## Computed band gap, ionisation energy and electron affinity for a set of single layers that contain selenium

The following table reports calculated band gap, ionisation energy and electron affinity for 9 single layers that contain selenium, obtained with rSCAN in GPAW 26.7.0. The geometries underlying these results were relaxed with PBE in a preceding step.

```
crystal     band gap (eV)  ionisation energy (eV)  electron affinity (eV)
HfTeSe                0.2                   4.978                     4.8
As2Se3                0.9                   5.427                     4.6
Sb2Se3                1.0                   5.432                     4.5
Ga3TeSe2              2.0                   5.916                     4.0
Bi2Se3                1.4                   5.918                     4.5
Ga6Te2Se3S            2.0                   5.954                     4.0
Ga3TeSeS              2.1                   5.997                     3.9
Ga6Te2SeS3            2.1                   6.021                     3.9
GaInSe2               1.8                   6.143                     4.3
```

In general, the electron affinity decreases as the band gap increases, so that a larger band gap mostly goes with a smaller electron affinity. Separating the 5 crystals that contain gallium from the rest gives mean values of the electron affinity of 4.0 eV and 4.6 eV, respectively.